## Results for the Poisson's ratio, Debye temperature and mean nearest-neighbour distance of crystals that contain lead

Using the unnamed code and PBEsol, we determined the Poisson's ratio, Debye temperature and mean nearest-neighbour distance of 14 crystals that contain lead. The table summarizes these results.

```
crystal,structure,Poisson's ratio,elastic Debye temperature (K),mean nearest-neighbour distance (Å)
Ba2TiPbO6,P4/mmm,0.2497,467,2.173
Ca3La3CdPb,R-3m,0.2591,191,3.476
Sn2PbSe2S,P3m1,0.2625,243,2.941
SnPb4Se5,I4/mmm,0.2630,212,3.014
Sn3PbSeS3,Imma,0.2740,258,2.897
Sn2Pb2TeSe2S,P4/mmm,0.2770,215,2.965
LaAuPb,P6_3mc,0.2847,198,2.973
CoSnPb,Ima2,0.2990,256,2.728
PbO,rock salt,0.3278,245,2.589
SrNb2PbO6,Fm-3m,0.3610,404,2.181
CdPbO3,R-3,0.3618,290,2.171
Fe2CoPb,F-43m,0.3655,286,2.600
TiNi4PbO8,F-43m,0.3961,364,1.946
FeCo2Pb,Heusler,0.4010,242,2.603
```

Crystals with a larger mean nearest-neighbour distance mostly showed a lower Debye temperature. One deviation concerned Ba2TiPbO6 and TiNi4PbO8. Although Ba2TiPbO6 had the larger mean nearest-neighbour distance, with 2.173 Å against 1.946 Å, its Debye temperature (467 K) was higher than that of TiNi4PbO8 (364 K). Among these crystals, the mean nearest-neighbour distance was largest for Ca3La3CdPb, with 3.476 Å, and smallest for TiNi4PbO8, with 1.946 Å.